We run r2SCAN+D3(BJ)-ATM calculations in the unnamed code on 11 films that contain strontium and collect their surface energy, mean nearest-neighbour distance and ionisation energy in the table below.

```
crystal            crystal structure    film  surface energy (J/m²)  mean nearest-neighbour distance (Å)  ionisation energy (eV)
SrCl2(100)                      Pnnm  16.5 Å                  0.363                                2.857                     7.7
SrF2(311)                   fluorite  10.6 Å                  1.087                                2.370                     7.2
SrTa2O6(11-20)                 P-31m   5.3 Å                  0.958                                1.942                     6.9
SrAlGaSe4(100)                P4/nbm   7.7 Å                  0.343                                2.507                     6.4
Sr2ZrTiO6(100)                  I4/m  11.1 Å                  1.353                                2.046                     6.4
SrHfO3(100)                     Pnma   8.7 Å                  1.607                                2.104                     6.1
SrTiO3(100)                   I4/mcm   5.6 Å                  1.240                                1.959                     5.7
SrCu2S2(101)                  I4/mmm  10.7 Å                  0.821                                2.440                     4.5
SrCa4O5(010)                    C2/m   3.4 Å                  1.390                                2.163                     3.8
Sr2ZnCu2S2O2(100)             I4/mmm   6.0 Å                  1.054                                2.240                     3.8
Sr2ZnAsP(110)                 Cmc2_1   4.1 Å                  0.816                                2.575                     3.2
```

SrCl2(100) has the largest mean nearest-neighbour distance in the table, 2.857 Å, and SrTa2O6(11-20) has the smallest, 1.942 Å. The table shows a clear tendency. Crystals whose mean nearest-neighbour distance is larger mostly have a surface energy that is lower.

One exception shows up with SrCa4O5(010) and SrTa2O6(11-20): SrCa4O5(010) has the larger mean nearest-neighbour distance (2.163 Å against 1.942 Å), and still its surface energy is higher, 1.390 J/m² against 0.958 J/m². Now look at SrHfO3(100) and SrTiO3(100), which give another exception. The mean nearest-neighbour distance of SrHfO3(100) is larger (2.104 Å versus 1.959 Å), but its surface energy comes out higher than that of SrTiO3(100) (1.607 J/m² versus 1.240 J/m²).